Listed below are 8 crystals that contain indium and their transverse speed of sound, Poisson's ratio, band gap and estimated Vickers hardness, each computed in the unnamed code with r2SCAN.

| crystal | structure | transverse speed of sound (km/s) | Poisson's ratio | band gap (eV) | estimated Vickers hardness (GPa) |
|---|---|---|---|---|---|
| Ga2InP3 | P6_3mc | 3.263 | 0.253 | 1.3 | 7.0 |
| GaIn3P4 | Pm | 2.871 | 0.275 | 1.1 | 5.7 |
| GaInAsP | Pm | 2.810 | 0.263 | 0.8 | 6.0 |
| AlIn2Sb3 | Imm2 | 2.220 | 0.271 | 0.6 | 3.9 |
| In6SbAsP4 | C222 | 2.462 | 0.286 | 0.5 | 4.6 |
| GaIn3As2P2 | Pm | 2.603 | 0.276 | 0.5 | 5.2 |
| In3AsPN | P3m1 | 2.286 | 0.325 | 0.0 | 4.4 |
| In2SbAs | P-4m2 | 2.085 | 0.289 | 0.0 | 3.7 |

The 4 crystals that contain gallium have a mean band gap of 0.9 eV, against 0.3 eV for the rest. The Poisson's ratios roughly run against the band gaps, with the lower Poisson's ratios found mostly among the crystals of larger band gap. Compare GaIn3P4 and GaInAsP: the band gap is larger for GaIn3P4 (1.1 eV against 0.8 eV), whereas the Poisson's ratio of GaIn3P4 is higher (0.275 against 0.263). This does not follow the tendency.

Calculations of this kind do not show whether all of these crystals can be made, and some of them exist only on paper.